### Calculated values of volume per atom and elastic constant C13 for crystals of three elements

Using CP2K, we computed the volume per atom and elastic constant C13 of 13 crystals of three elements at the PBEsol level. The results are listed in the table. The column for the mean atomic mass contains values derived from the chemical formulae, not from the calculations.

| crystal | structure | mean atomic mass (u) | volume per atom (Å³) | C13 (GPa) |
|---|---|---|---|---|
| TiSiC2 | R3m | 25 | 11.673 | 102 |
| CuScO2 | R-3m | 35 | 12.643 | 110 |
| Hf2SN2 | P6_3/mmc | 83 | 13.815 | 105 |
| Pb2SbBr | P3m1 | 154 | 38.765 | 19 |
| LuYO3 | P3m1 | 62 | 12.915 | 107 |
| Ni2SeS | P3m1 | 57 | 16.817 | 80 |
| Ca3La3Pb2 | R-3m | 119 | 32.768 | 13 |
| Al3InO6 | R-3 | 29 | 10.648 | 72 |
| Ge4TeSe3 | R3m | 82 | 23.965 | 29 |
| Ca3La3Cd2 | R-3m | 95 | 32.391 | 16 |
| NbSiBi | P4/nmm | 110 | 19.701 | 76 |
| AlIn2Sb3 | P-3m1 | 104 | 26.864 | 52 |
| BaCdF4 | R-3m | 54 | 16.485 | 61 |

A higher elastic constant C13 is, for most of the crystals, accompanied by a smaller volume per atom. Comparing Hf2SN2 and Al3InO6 shows a deviation from this behaviour, since Hf2SN2 combines a higher elastic constant C13 (105 GPa against 72 GPa) with a volume per atom that is larger (13.815 Å³ against 10.648 Å³). Another deviation is found when LuYO3 is compared with TiSiC2. The higher elastic constant C13 belongs to LuYO3 (107 GPa, compared with 102 GPa for TiSiC2), but the volume per atom of LuYO3, 12.915 Å³, is larger than that of TiSiC2, 11.673 Å³. For the 3 crystals that contain oxygen, we obtain a mean elastic constant C13 of 96 GPa, while the rest average 55 GPa. Among the crystals considered, CuScO2 has the highest elastic constant C13 (110 GPa), whereas Ca3La3Pb2 has the lowest elastic constant C13 (13 GPa).